**Calculated ionisation energy, minimum direct gap and electron affinity for films with (100) faces**

Below are ionisation energy, minimum direct gap and electron affinity of 12 films with (100) faces. All values come from r2SCAN+D4 calculations in VASP 6.6.1. The underlying structures come from a prior relaxation with r2SCAN.

| crystal | crystal structure | film | ionisation energy (eV) | minimum direct gap (eV) | electron affinity (eV) |
|---|---|---|---|---|---|
| LaCuSeO(100) | P4/nmm | 6.0 Å | 3.3 | 1.26 | 2.106 |
| NaMgSb(100) | P4/nmm | 11.5 Å | 4.4 | 1.33 | 3.025 |
| Al2InSb3(100) | I-4m2 | 8.9 Å | 5.0 | 1.28 | 3.985 |
| Ga3Sb2As(100) | I-4m2 | 4.2 Å | 5.0 | 1.00 | 4.009 |
| Cd2TeSe(100) | P4/nmm | 8.3 Å | 5.1 | 1.32 | 3.747 |
| NaHS(100) | P2_1/m | 11.3 Å | 5.2 | 3.66 | 1.508 |
| InI(100) | Cmcm | 9.5 Å | 5.4 | 2.04 | 3.369 |
| AlGa2P3(100) | C2 | 17.3 Å | 5.7 | 1.44 | 4.225 |
| Al5As3P2(100) | I-4m2 | 7.9 Å | 5.7 | 2.00 | 4.194 |
| ZnCd2SeS2(100) | I-4m2 | 6.1 Å | 5.8 | 1.94 | 3.893 |
| MgSb2O6(100) | P4_2/mnm | 7.0 Å | 8.6 | 2.37 | 6.188 |
| NaBF4(100) | Cmcm | 6.8 Å | 9.9 | 9.04 | 0.945 |

The electron affinity ranges from 0.945 eV for NaBF4(100) to 6.188 eV for MgSb2O6(100). There is no evident relation between the ionisation energy and the electron affinity among the crystals listed. Averaged over the 3 crystals that contain sodium, the electron affinity is 1.826 eV. For the rest it is 3.968 eV.